The table lists the minimum optical phonon frequency and elastic constant C13 of 8 crystals of space group P4/mmm, all calculated with PBEsol in VASP.

| crystal | min. optical phonon at Γ (cm⁻¹) | C13 (GPa) |
|---|---|---|
| NbZn | 180 | 128.5 |
| Al4CuPt | 129 | 93.5 |
| Ru2SiGe | 119 | 149.4 |
| Co5Pd | 106 | 196.9 |
| RbHf2AlO6 | 76 | 46.6 |
| KLaZr2O6 | -81 | 100.2 |
| HfGeN2 | -133 | 109.1 |
| SrHfAl2O6 | -219 | 110.2 |

- The minimum optical phonon frequency ranges from -219 cm⁻¹ for SrHfAl2O6 up to 180 cm⁻¹ for NbZn.
- Knowing the elastic constant C13 of one of these crystals tells us little about its minimum optical phonon frequency.
- The mean minimum optical phonon frequency is -92 cm⁻¹ for the 3 crystals that contain hafnium and 91 cm⁻¹ for those that do not.

When reading the phonon frequencies below, treat each negative number as an imaginary frequency. Its presence means that the structure is not stable in this form.